For 19 crystals of space group Cm that contain tellurium, the volume per atom, effective electron mass, band gap and Debye temperature were calculated with PBEsol, using the unnamed code. The values are collected below.

| crystal | volume per atom (Å³) | electron mass (mₑ) | band gap (eV) | elastic Debye temperature (K) |
|---|---|---|---|---|
| In4Te5O | 33.793 | 0.131 | 0.5 | 142.22 |
| In4Te5S | 33.911 | 0.089 | 0.4 | 152.10 |
| GaIn3Te2S4 | 29.598 | 0.210 | 1.6 | 175.64 |
| Mg2Cd3Te3Se2 | 30.918 | 0.109 | 1.1 | 178.24 |
| Mg2Cd2Te3S | 30.759 | 0.138 | 1.1 | 184.64 |
| Mg2ZnHgTe3S | 29.345 | 0.114 | 1.0 | 188.28 |
| Mg4BeCdTe6 | 31.311 | 0.157 | 2.1 | 190.47 |
| ZnCd3Te2SeS | 28.509 | 0.064 | 0.5 | 190.75 |
| Mg3Be2CdTe6 | 29.265 | 0.170 | 2.1 | 207.09 |
| Al2GaCd3Sb3Te3 | 31.311 | 0.051 | 0.6 | 209.93 |
| Zn2CdTe2Se | 27.811 | 0.070 | 0.7 | 209.93 |
| Mg2Cd2TeS3 | 25.802 | 0.174 | 1.0 | 227.54 |
| Mg2ZnHgTeS3 | 24.430 | 0.157 | 1.3 | 231.61 |
| Mg4Zn2Te3S3 | 26.101 | 0.210 | 1.1 | 239.08 |
| Zn3In3AsP2Te3 | 27.085 | 0.043 | 0.4 | 243.65 |
| Mg2Zn4Te3S3 | 24.738 | 0.175 | 0.7 | 249.51 |
| Mg4TeS3 | 24.918 | 0.249 | 1.8 | 272.32 |
| Ge3TeSeS | 22.492 | 0.229 | 0.3 | 277.75 |
| Al3GaGeSb2Te | 27.793 | 0.143 | 0.6 | 279.50 |

In most cases a crystal whose volume per atom is larger than another's has a Debye temperature that is lower. This does not hold for Al3GaGeSb2Te against Mg2ZnHgTeS3. With 27.793 Å³ its volume per atom is larger than the 24.430 Å³ of Mg2ZnHgTeS3, but its Debye temperature is higher: 279.50 K compared with 231.61 K.

The Debye temperature ranges from 142.22 K for In4Te5O up to 279.50 K for Al3GaGeSb2Te. The mean Debye temperature is 178.40 K for the 4 crystals that contain indium and 222.44 K for those that do not.